**Computed band gap and volume per atom of selected crystals of two elements**

In the table, calculated values of the band gap and volume per atom are given for 15 crystals of two elements. The calculations were performed with SIESTA 5.4.2 at the PBE+SOC level.

```
crystal,structure,band gap (eV),volume per atom (Å³)
KI,rock salt,3.661,45.897
Pb7C,Amm2,0.000,34.691
CaTe,rock salt,1.496,32.889
Sn7C,Amm2,0.000,31.616
Mg2Pb,antifluorite,0.000,27.846
NaBr,rock salt,4.047,27.430
CaSe,rock salt,2.146,26.560
ScSb,rock salt,0.000,25.721
CaS,rock salt,2.360,23.374
NaCl,rock salt,5.012,23.262
BaO,NiAs type,2.376,20.924
MgAg,CsCl type,0.000,18.704
InCu,R-3m,0.000,18.623
NaF,rock salt,5.997,13.104
ScN,rock salt,0.000,11.522
```

A continuous decrease of the band gap is found in the series CaS 2.360 eV, CaSe 2.146 eV, CaTe 1.496 eV, where one element is successively replaced by the one below it in the same group. No clear relation between the band gap and the volume per atom is apparent in this table. Averaged over the 3 crystals that contain sodium, the band gap is 5.019 eV. For the remaining crystals, the average is 1.003 eV.